Calculated band gaps across crystals that contain caesium

Using PBE in Quantum ESPRESSO 7.5, we calculated the band gaps of 12 crystals that contain caesium, and the results are listed below. For the record, PBEsol was used to relax the crystal structures before these values were calculated. The mean atomic mass is not a calculated result. It follows directly from the formula.

| crystal | structure | band gap (eV) | mean atomic mass (u) |
|---|---|---|---|
| CsPbI3 | I4/mcm | 1.415 | 144 |
| Cs2AuBr4 | I4/mmm | 0.000 | 112 |
| CsGeI2Br | Pmmm | 1.411 | 108 |
| Cs2VPbBr6 | Fm-3m | 0.694 | 100 |
| CsTiICl2 | P4/mmm | 0.000 | 76 |
| Cs2Rb2CuIrC4 | P3m1 | 0.850 | 74 |
| CsYCdN2 | P-4m2 | 0.281 | 72 |
| CsTlOs4O12 | I-4m2 | 0.000 | 72 |
| CsRb3CuIrC4 | P3m1 | 0.774 | 69 |
| CsRbRe2N4F4 | C2 | 1.189 | 60 |
| Cs2NaCoF6 | Fm-3m | 0.000 | 46 |
| CsHSeO4 | P2_1/c | 3.959 | 40 |

In this table, band gap and mean atomic mass show no clear relation to each other.